# Point defects in crystals that contain copper compared by distance to the site's neighbours, change in volume per atom and density of states near the Fermi level

Each row gives one of 13 point defects in crystals that contain copper. The columns hold the distance to the site's neighbours, change in volume per atom and density of states near the Fermi level, as calculated with PBEsol in the unnamed plane-wave code.

| crystal | crystal structure | defect | mean distance to neighbours (Å) | change in volume (%) | DOS within 0.4 eV of the Fermi level (states/eV per atom) |
|---|---|---|---|---|---|
| Al3Cu | C2/m | 5.56% Ga | 2.788 | 0.025 | 0.340 |
| Ni3Cu3Sb2 | P-4m2 | 25% Si | 2.543 | -4.013 | 0.556 |
| Ni2CuAu3Sn2 | Amm2 | Zn-doped, cell of 32 atoms | 2.670 | 0.686 | 0.484 |
| CuAg2Sn | Pmn2_1 | Ga-doped, cell of 32 atoms | 2.804 | -1.311 | 0.268 |
| Co3Ni4Cu3 | P3m1 | 8.33% Pd | 2.511 | 1.501 | 0.952 |
| CuAu5Sn6 | P-3m1 | 20% Zn | 2.754 | -0.786 | 0.356 |
| Al5NiCu | R3m | In-doped, cell of 28 atoms | 2.874 | 2.188 | 0.392 |
| Al8NiCuMo2 | P4/mmm | Cd-doped, cell of 24 atoms | 2.856 | 1.355 | 0.228 |
| CuAg4PdSn2 | Pm | Au-doped, cell of 32 atoms | 2.926 | 0.830 | 0.298 |
| Cu3AsS4 | Pmn2_1 | Ni-doped, cell of 32 atoms | 2.163 | -0.443 | 0.315 |
| MnGaCu2Te4 | I-4 | Cd-doped, cell of 32 atoms | 2.780 | 0.697 | 0.345 |
| ScCuSi | P-62m | Ta-doped, cell of 27 atoms | 2.936 | -1.376 | 0.304 |
| Cu3AsSe4 | I-42m | Ag-doped, cell of 32 atoms | 2.541 | 1.598 | 0.407 |

The change in volume per atom ranges from -4.013 % for Ni3Cu3Sb2 with 25% Si to 2.188 % for In-doped Al5NiCu. Knowing the density of states near the Fermi level of a crystal in this table says little about its change in volume per atom.